Table 1 gives calculated values of formation energy, volume per atom and density for 10 crystals that contain molybdenum. The calculations used rev-vdW-DF2 and were run in VASP. Mean atomic masses are fixed by the composition. They do not depend on the calculations.

| crystal | formation energy (eV/atom) | mean atomic mass (u) | volume per atom (Å³) | density (g/cm³) |
|---|---|---|---|---|
| Nb3MoS8 (Pmm2) | -1.160 | 52.60 | 18.985 | 4.600 |
| VMoSe2S2 (P3m1) | -0.869 | 61.49 | 18.790 | 5.434 |
| W3MoTeSe3S4 (Pm) | -0.704 | 95.02 | 19.819 | 7.961 |
| MoTeS (P-6m2) | -0.571 | 85.20 | 21.287 | 6.646 |
| Mo3AsP2 (P-62c) | -0.510 | 70.79 | 15.045 | 7.813 |
| MoSe2 (CdI2 type) | -0.454 | 84.63 | 20.335 | 6.911 |
| TiMoTe4 (Pmn2_1) | -0.397 | 109.04 | 25.497 | 7.101 |
| MoN (I4/mmm) | -0.323 | 54.98 | 11.559 | 7.898 |
| NbW2MoTe8 (Pmm2) | -0.197 | 131.44 | 25.626 | 8.518 |
| Mo3SnTe8 (Pmm2) | -0.113 | 118.95 | 27.168 | 7.270 |

At 27.168 Å³, the volume per atom of Mo3SnTe8 is the largest in the set. At 11.559 Å³, that of MoN is the smallest. Crystals with a larger volume per atom tend to have a higher mean atomic mass. The trend does not hold for Nb3MoS8 relative to Mo3AsP2. The volume per atom is larger for Nb3MoS8 (18.985 Å³) than for Mo3AsP2 (15.045 Å³). The mean atomic mass of Nb3MoS8 (52.60 u) is nonetheless lower than that of Mo3AsP2 (70.79 u). Crystals that contain tellurium number 5 in this table. Their mean volume per atom is 23.879 Å³, compared with 16.943 Å³ for the others.